The table below lists the elastic constant C11, maximum zone-centre phonon frequency without LO shift and shear modulus of 9 crystals of four elements, calculated with PET-OMAD-S+D3(BJ) in UPET.

```
crystal,structure,C11 (GPa),"max. phonon at Γ, no LO shift (cm⁻¹)",shear modulus (GPa)
Rb2LuAgI6,Fm-3m,36,147,6
BiSbTeSe2,R3m,82,183,23
Ga4SbAs2P,P-42m,101,337,37
AlGa5As4P2,R3,133,412,39
Y2GaInN4,P-42m,180,606,39
GaInAsN,P3m1,129,614,30
CsKNiF6,F-43m,32,624,8
Li2BiPO6,R3,256,717,44
Li2VBiO6,R3,194,751,45
```

At the top of the range for elastic constant C11 was Li2BiPO6 with 256 GPa. At the bottom was CsKNiF6 with 32 GPa. As a tendency, a higher elastic constant C11 went with a higher shear modulus in this table. Comparing Rb2LuAgI6 with CsKNiF6 gave an exception. Rb2LuAgI6 had a higher elastic constant C11, 36 GPa against 32 GPa, and still a shear modulus that was lower, 6 GPa against 8 GPa.